This table gives calculated mean nearest-neighbour distance and density for 15 crystals that contain hafnium. The calculations used CHGNet 0.3.0 and were run in the chgnet package. Unlike the other columns, the mean atomic mass needs no calculation. The formula gives it.

| crystal | structure | mean nearest-neighbour distance (Å) | density (g/cm³) | mean atomic mass (u) |
|---|---|---|---|---|
| HfPt | CsCl type | 2.884 | 16.79 | 187 |
| HfCoP | Pnma | 2.409 | 10.88 | 89 |
| Hf3N4 | Fd-3m | 2.125 | 10.49 | 84 |
| Hf2TiN3 | Immm | 2.217 | 11.18 | 74 |
| BaHf2SnO6 | Pmm2 | 2.181 | 7.99 | 71 |
| Hf3SnO8 | P-43m | 2.081 | 9.61 | 65 |
| Hf3TiO8 | I-42m | 1.981 | 8.88 | 59 |
| BaSrZrHfO6 | R-3m | 2.269 | 6.62 | 59 |
| ZrHfO4 | P2_1/m | 2.069 | 8.03 | 56 |
| Hf2TiNbO8 | P-42m | 1.980 | 7.93 | 52 |
| Hf2TiVO8 | P2 | 1.954 | 6.27 | 49 |
| HfTiO4 | Pc | 1.925 | 7.25 | 48 |
| HfTiV2O8 | P2 | 1.922 | 5.15 | 38 |
| HfTi2VO8 | Pmmm | 1.977 | 5.65 | 38 |
| HfTi3O8 | Immm | 1.979 | 5.57 | 38 |

By mean nearest-neighbour distance, HfPt comes out on top with 2.884 Å and HfTiV2O8 at the bottom with 1.922 Å. The mean atomic mass mostly goes up with the mean nearest-neighbour distance.

BaSrZrHfO6 and Hf3N4 go against this. BaSrZrHfO6 has the larger mean nearest-neighbour distance (2.269 Å against 2.125 Å), yet its mean atomic mass is lower (59 u against 84 u). Another exception is HfTi2VO8 compared with HfTiO4. Its mean nearest-neighbour distance is larger, 1.977 Å against 1.925 Å. Its mean atomic mass, at 38 u, is nonetheless lower than that of HfTiO4, at 48 u. Some of these crystals exist only on paper. Whether the others can all be made is not something these calculations show.